## Formation energy and lattice parameter a in a set of crystals of space group R3

The table below lists formation energy and lattice parameter a for 10 crystals of space group R3, calculated with SevenNet-l3i5+D3(BJ) in SevenNet 0.13.0. The mean atomic masses were worked out from the formulas alone.

| crystal | mean atomic mass (u) | formation energy (eV/atom) | a (Å) |
|---|---|---|---|
| La5AlO9 | 57.7 | −3.4067 | 6.5319 |
| In3SbO6 | 56.2 | −1.5020 | 5.6659 |
| LuAlGa2O6 | 43.7 | −2.6378 | 5.1044 |
| AlGaIn2O6 | 42.2 | −2.0371 | 5.2352 |
| Y3ScO6 | 40.8 | −3.5898 | 5.6897 |
| NaLiTaNbO6 | 40.0 | −2.5878 | 5.3520 |
| TiZn2SnO6 | 39.3 | −1.9913 | 5.2244 |
| AlGa3O6 | 33.2 | −2.2040 | 4.9685 |
| Al3GaO6 | 24.7 | −2.8040 | 4.8414 |
| ScAlO3 | 24.0 | −3.2860 | 5.0769 |

In this table I see no clear relation between formation energy and lattice parameter a.